Below are the maximum atomic spin moment and gap between filled and empty levels of 9 point defects in crystals that contain magnesium, all calculated with r2SCAN in VASP 6.6.1.

| crystal | crystal structure | defect | max. spin moment of an atom (μB) | gap between filled and empty levels (eV) |
|---|---|---|---|---|
| MgCr2O4 | I4_1/amd | H interstitial, cell of 29 atoms | 3.48 | 0.5 |
| MgZn2O3 | P6_3mc | Zn vacancy (site 1 of 2), cell of 47 atoms | 0.41 | 0.0 |
| Mg6NiO8 | Fm-3m | Ni-on-Mg antisite, cell of 30 atoms | 1.65 | 0.9 |
| MgS | P6_3mc | Ag-doped, cell of 32 atoms | 0.22 | 0.0 |
| MgZn5O6 | C222 | Cu-doped, cell of 24 atoms | 0.66 | 0.4 |
| Mg2SiGeN4 | Pc | 12.5% S | 0.13 | 0.0 |
| MgZrTiO5 | Amm2 | 5% N | 0.54 | 1.4 |
| CsMgF3 | cubic perovskite | 12.5% In | 0.50 | 0.7 |
| MgCd5S6 | P3m1 | Cd vacancy (site 3 of 5), cell of 47 atoms | 0.29 | 0.0 |

- On average, the gap between filled and empty levels is 0.6 eV for the 5 crystals that contain oxygen and 0.2 eV for the others.
- Where the maximum atomic spin moment is larger, the gap between filled and empty levels tends to be larger too.
- The H interstitial in MgCr2O4 doesn't follow this. Its maximum atomic spin moment is larger than that of MgZrTiO5 with 5% N (3.48 μB against 0.54 μB), yet its gap between filled and empty levels, 0.5 eV, is smaller than the 1.4 eV of MgZrTiO5 with 5% N.